### Computed values for crystals that contain bismuth: mean nearest-neighbour distances

Calculated mean nearest-neighbour distances are given for 10 crystals that contain bismuth. The calculations were done with PBE in GPAW. The mean atomic mass is not a result of the calculations. It follows from the formula.

```
crystal     structure  mean nearest-neighbour distance (Å)  mean atomic mass (u)
AlBiO3           Pmm2                                 2.02                 56.79
BaNaSnBiO6      F-43m                                 2.25                 58.40
Na2Bi2SO3        Imm2                                 2.35                 68.00
KBiO2            R-3m                                 2.54                 70.02
InGeBiTe4          P2                                 2.84                129.55
Au4PbBi         F-43m                                 3.04                200.68
GeBiSbTe4       I-4m2                                 3.04                130.54
Cd3Bi2          Pn-3m                                 3.04                151.04
PbBi        rock salt                                 3.26                208.09
BaSrBi           Imm2                                 3.54                144.64
```

At the top of the range in mean nearest-neighbour distance stands BaSrBi, with 3.54 Å. At the bottom stands AlBiO3, with 2.02 Å. A tendency is seen between mean nearest-neighbour distance and mean atomic mass. Where the mean nearest-neighbour distance is larger, the mean atomic mass is mostly higher too. Against this tendency, the mean atomic mass of BaSrBi (144.64 u) is lower than that of Au4PbBi (200.68 u), although BaSrBi has a larger mean nearest-neighbour distance (3.54 Å against 3.04 Å).